The table below collects the net spin moments per atom for 12 crystals that contain titanium, computed with AM05 in SIESTA. These calculations start from structures relaxed earlier with another method, namely r2SCAN. As for the mean atomic mass, that's read straight off the formula rather than computed.

```
crystal             net moment per atom (μB)  mean atomic mass (u)
Ti3VO8 (C222)                          0.081                 26.88
TiVO4 (I-4m2)                          0.161                 27.13
TiVO4 (I4_1md)                         0.167                 27.13
TiV3O8 (C222)                          0.247                 27.39
TiMnO3 (R-3)                           0.000                 30.16
Ti2MnNiO6 (R3)                         0.300                 30.54
Ti3CrN4 (Pm-3m)                        0.303                 31.45
TiCrN2 (P4/mmm)                        0.625                 31.97
TiCr3N4 (Pm-3m)                        0.935                 32.49
LaTiAl2O6 (P4/mmm)                     0.100                 33.67
TiSbO3 (R3m)                           0.199                 43.52
TiHg (P4/nmm)                          0.125                124.23
```

Nothing in the table has a net spin moment per atom above that of TiCr3N4, 0.935 μB, or below that of TiMnO3, 0.000 μB. As for mean atomic mass and net spin moment per atom, I can't see a clear link between them in these numbers. If we take just the 3 crystals that contain chromium, their net spin moment per atom averages 0.621 μB, against 0.153 μB for the other crystals.